## Computed band gap, maximum atomic spin moment and volume per atom for a set of crystals that contain fluorine

Listed below are 6 crystals that contain fluorine and their band gap, maximum atomic spin moment and volume per atom, each computed in VASP with r2SCAN.

| crystal | band gap (eV) | max. spin moment of an atom (μB) | volume per atom (Å³) |
|---|---|---|---|
| Rb2KCrF6 (Fm-3m) | 3.62 | 2.845 | 17.10 |
| K2MgNiF6 (P4/mmm) | 2.81 | 1.779 | 12.67 |
| MgZnFe2F10 (C2) | 2.04 | 4.288 | 12.27 |
| NiF2 (P4_2/mnm) | 2.99 | 1.739 | 11.01 |
| NiF3 (R-3c) | 0.00 | 0.957 | 10.59 |
| NiF3 (R-3) | 0.72 | 1.560 | 10.58 |

The volumes per atom range from 10.58 Å³ for NiF3 (R-3) to 17.10 Å³ for Rb2KCrF6. A broad positive relation between band gap and volume per atom is observed: a larger band gap mostly goes with a larger volume per atom. Compare NiF2 and K2MgNiF6: the band gap is larger for NiF2 (2.99 eV against 2.81 eV), whereas the volume per atom of NiF2 is smaller (11.01 Å³ against 12.67 Å³). This does not follow the tendency.